## Calculated change in volume per atom and distance to the site's neighbours of point defects in crystals that contain gallium

Calculated change in volume per atom and distance to the site's neighbours are given for 9 point defects in crystals that contain gallium. The calculations used PET-MAD-S 1.6 and were run in UPET 0.3.1.

| crystal | crystal structure | defect | change in volume (%) | mean distance to neighbours (Å) |
|---|---|---|---|---|
| Ga2AsN | P-4m2 | Se-doped, cell of 32 atoms | 4.74 | 2.5727 |
| Ga4As3P | R3m | 8.33% Te | 2.03 | 2.6684 |
| Al2Ga4As5N | Pm | Hg-doped, cell of 24 atoms | 1.67 | 2.5382 |
| Al2GaN3 | P6_3mc | 16.7% O | 1.06 | 1.9754 |
| SrGa2NiPt | P4/nmm | Cu-doped, cell of 30 atoms | 0.50 | 2.4623 |
| GaIn6BN8 | P-42m | 16.7% Sn | -0.31 | 2.0699 |
| Ga3AlAs4 | Amm2 | 12.5% Si | -0.36 | 2.3921 |
| YGa3Pt | I-4m2 | Zn-doped, cell of 25 atoms | -0.39 | 2.4868 |
| Ga2CO | P3m1 | N-doped, cell of 36 atoms | -0.61 | 1.9719 |

A larger distance to the site's neighbours mostly goes with a larger change in volume per atom in this set. The tendency does not hold for Zn-doped YGa3Pt compared with Al2GaN3 with 16.7% O. With a larger distance to the site's neighbours (2.4868 Å, against 1.9754 Å for Al2GaN3 with 16.7% O), Zn-doped YGa3Pt has a smaller change in volume per atom, -0.39 % against 1.06 %. At the upper end of the change in volume per atom range is Se-doped Ga2AsN with 4.74 %. At the lower end is N-doped Ga2CO with -0.61 %.